## Calculated band gap, ionisation energy and electron affinity of sheets that contain fluorine

The table lists the band gap, ionisation energy and electron affinity of 6 sheets that contain fluorine. All values were calculated with HSE06 in VASP 6.6.1. The structures come from an earlier relaxation with PBEsol.

| crystal | band gap (eV) | ionisation energy (eV) | electron affinity (eV) |
|---|---|---|---|
| CrOF | 4.1 | 8.409 | 4.31 |
| CdF2 | 6.0 | 10.235 | 4.24 |
| CoF2 | 5.1 | 8.430 | 3.36 |
| RbF | 6.2 | 7.040 | 0.85 |
| KF | 6.6 | 7.476 | 0.85 |
| CsF | 5.7 | 6.487 | 0.83 |

As a rule, a larger electron affinity comes with a higher ionisation energy here, with some exceptions. CrOF and CdF2 are an exception. CrOF has a larger electron affinity than CdF2 (4.31 eV and 4.24 eV), but a lower ionisation energy (8.409 eV and 10.235 eV). The ionisation energy is highest for CdF2 (10.235 eV) and lowest for CsF (6.487 eV).